Sheets that contain bismuth, calculated electron affinity, band gap and ionisation energy

Using VASP with PBE+D4, we computed the electron affinity, band gap and ionisation energy of 8 sheets that contain bismuth. The table gives the values. We did not relax the structures again. They had been relaxed earlier with PBE+D3(BJ).

| crystal | form | electron affinity (eV) | band gap (eV) | ionisation energy (eV) |
|---|---|---|---|---|
| Bi2Sb2Te3Se3 | 2 layers | 4.628 | 0.4 | 4.989 |
| Bi2Te2Se | 2 layers | 4.566 | 0.5 | 5.056 |
| Bi4Te3Se3 | 2 layers | 4.701 | 0.5 | 5.237 |
| BiSbTe3 | single layer | 4.227 | 0.9 | 5.113 |
| Bi3SbTe6 | single layer | 4.316 | 0.9 | 5.236 |
| BiSbSe2I2 | 2 layers | 4.290 | 1.4 | 5.691 |
| BiSbS2I2 | single layer | 3.931 | 1.6 | 5.551 |
| BiBr3 | 2 layers | 4.227 | 2.9 | 7.081 |

The band gap ranged from 0.4 eV for Bi2Sb2Te3Se3 to 2.9 eV for BiBr3. There was a general trend in the table for the ionisation energy to be higher when the band gap was larger. The trend did not hold for BiSbTe3 and Bi4Te3Se3: BiSbTe3 had the larger band gap (0.9 eV, against 0.5 eV for Bi4Te3Se3), but its ionisation energy, 5.113 eV, was lower than that of Bi4Te3Se3, 5.237 eV. We split the table into the 5 crystals that contain tellurium and the rest. Their mean band gaps were 0.6 eV and 2.0 eV.